**Worked example with crystals that contain cobalt and their formation energy, density and mean nearest-neighbour distance**

Each row of the table below is one of 9 crystals that contain cobalt. The columns give the formation energy, density and mean nearest-neighbour distance, which we calculated with PBE in VASP 6.6.1.

| crystal | structure | formation energy (eV/atom) | density (g/cm³) | mean nearest-neighbour distance (Å) |
|---|---|---|---|---|
| CoAgSn2 | Pmn2_1 | 0.10 | 8.4 | 2.65 |
| In3Co2Ni | P-3m1 | 0.07 | 9.3 | 2.71 |
| CoCuSb4 | Fdd2 | -0.05 | 7.6 | 2.55 |
| Co21Ni2B6 | Fm-3m | -0.13 | 8.4 | 2.11 |
| La2Ga5In5Co | I-4m2 | -0.27 | 6.8 | 2.78 |
| CoSbS | P2_13 | -0.36 | 7.1 | 2.39 |
| CoNi2PtSi2Ge2 | Pm | -0.42 | 8.7 | 2.34 |
| LiMgCo12P8 | P-6m2 | -0.66 | 6.6 | 2.27 |
| YCoO3 | R3c | -2.26 | 6.2 | 1.99 |

When we sorted the crystals by formation energy, the density mostly rose along with it: where the formation energy was higher, the density was usually higher too. Not all crystals followed this. Compared with CoNi2PtSi2Ge2, CoCuSb4 had a higher formation energy, -0.05 eV/atom against -0.42 eV/atom, and still a lower density, 7.6 g/cm³ against 8.7 g/cm³. Of all the crystals, In3Co2Ni had the highest density (9.3 g/cm³), while YCoO3 had the lowest (6.2 g/cm³).